For 9 crystals that contain rhenium, we calculated maximum atomic spin moment and volume per atom with rev-vdW-DF2, using VASP 6.6.1. The results are given in the following table. The results here do not indicate whether every crystal listed can be made. Several may exist only on paper.

```
crystal      structure  max. spin moment of an atom (μB)  volume per atom (Å³)
LiAgReI6            R3                             2.194                 32.54
ReTe2Cl12          P-1                             2.189                 26.75
CuAuReCl6           R3                             2.163                 22.31
Cu2ReBr6           R-3                             2.159                 25.41
Re2Se4Cl5           P1                             0.780                 26.91
ReCl6              R-3                             0.772                 23.60
PtReTe4           P2/m                             0.569                 25.49
Re4Te2Se3S3       P3m1                             0.294                 20.35
ReMoTeSe3         P3m1                             0.001                 21.81
```

When the crystals are compared pairwise, the one with the larger volume per atom mostly has the larger maximum atomic spin moment too. Not every pair follows the rule. For PtReTe4 the volume per atom is 25.49 Å³ and for CuAuReCl6 it is 22.31 Å³, yet the maximum atomic spin moment of PtReTe4 (0.569 μB) is smaller than that of CuAuReCl6 (2.163 μB). Among these crystals, LiAgReI6 has the largest maximum atomic spin moment (2.194 μB), while ReMoTeSe3 has the smallest (0.001 μB).